**Results for crystals with the wurtzite structure: elastic constant C11, elastic constant C12, lattice parameter c and Young's modulus**

Using GPAW at the r2SCAN+D3(BJ) level, I obtained the elastic constant C11, elastic constant C12, lattice parameter c and Young's modulus of 8 crystals with the wurtzite structure, as listed below.

```
crystal  C11 (GPa)  C12 (GPa)  c (Å)  Young's modulus (GPa)
GaAs           146       50.2  6.570                    117
BP             435       59.2  5.278                    396
AlP            166       64.2  6.331                    127
GaP            175       60.7  6.340                    140
InP            121       52.6  6.807                     89
CdS             86       55.4  6.730                     45
AlN            415      145.2  4.969                    330
ZnSe           111       52.2  6.520                     79
```

Among these crystals, the lattice parameter c of InP is largest, at 6.807 Å, while that of AlN is smallest, at 4.969 Å. Crystals with a larger lattice parameter c mostly have a lower elastic constant C11. I note an exception in GaAs and ZnSe: GaAs has the larger lattice parameter c (6.570 Å, against 6.520 Å for ZnSe), while its elastic constant C11 of 146 GPa is higher than the 111 GPa of ZnSe.